**Computed maximum zone-centre phonon frequency without LO shift, Debye temperature, density and bulk modulus of crystals that contain calcium**

Listed here are 18 crystals that contain calcium with their maximum zone-centre phonon frequency without LO shift, Debye temperature, density and bulk modulus. These are calculated values, obtained with SevenNet-0 in SevenNet 0.13.0, not measurements.

| crystal | max. phonon at Γ, no LO shift (cm⁻¹) | elastic Debye temperature (K) | density (g/cm³) | bulk modulus (GPa) |
|---|---|---|---|---|
| SrCaNb2O6 (P4/mmm) | 659.7 | 494.11 | 5.0 | 178.58 |
| BaCaZr2O6 (Fm-3m) | 817.2 | 555.99 | 5.1 | 155.65 |
| Ca3Ru2O7 (I4/mmm) | 639.5 | 410.86 | 4.7 | 151.80 |
| Ca2LuRuO6 (C2/m) | 708.9 | 446.34 | 5.8 | 145.33 |
| CaLa2Cu2O6 (I4/mmm) | 599.0 | 369.96 | 6.2 | 126.98 |
| SrCaHf2O6 (Amm2) | 696.1 | 419.19 | 7.3 | 126.94 |
| Ca2LaRuO6 (C2/m) | 665.3 | 364.90 | 4.9 | 118.98 |
| CaZnO2 (I4_1/amd) | 475.1 | 464.47 | 4.7 | 118.79 |
| Ca3PbF8 (Pm-3m) | 371.9 | 353.27 | 4.5 | 74.15 |
| CaF2 (fluorite) | 294.2 | 462.71 | 3.1 | 73.88 |
| NaCaO2 (P4/mmm) | 312.2 | 476.52 | 2.8 | 71.72 |
| Ca2MgAsN (P4/mmm) | 442.4 | 428.54 | 3.3 | 71.68 |
| RbCaCO3F (P-6m2) | 1409.6 | 362.16 | 3.1 | 48.53 |
| Ca3SnS (Pm-3m) | 362.0 | 289.65 | 3.0 | 46.08 |
| CaMg2CdSe4 (Cm) | 258.0 | 204.78 | 3.6 | 41.35 |
| CaMgAsCl (Pmm2) | 298.1 | 263.16 | 2.9 | 38.16 |
| Ca2LaSiP (P4mm) | 300.4 | 176.23 | 2.8 | 35.14 |
| K2CaH4 (I4/mmm) | 1355.7 | 369.17 | 1.5 | 20.26 |

Of the crystals listed, SrCaNb2O6 has the highest bulk modulus, at 178.58 GPa, and K2CaH4 has the lowest bulk modulus, at 20.26 GPa. As a rule, crystals with a higher density also have a higher bulk modulus, though the tendency is not strict.

SrCaHf2O6 and SrCaNb2O6 show an exception. The density is higher for SrCaHf2O6 (7.3 g/cm³, against 5.0 g/cm³ for SrCaNb2O6), yet the bulk modulus of SrCaHf2O6 is lower: 126.94 GPa against 178.58 GPa. The same departure from the tendency also appears for CaMg2CdSe4 and NaCaO2: the density of CaMg2CdSe4 is higher (3.6 g/cm³ versus 2.8 g/cm³), but its bulk modulus is lower, at 41.35 GPa compared with 71.72 GPa. Of the crystals listed, 10 contain oxygen. Their mean bulk modulus is 124.33 GPa, while that of the others is 50.09 GPa.

Whether all of these crystals can be prepared is not something these calculations can answer. Some are known only from calculations.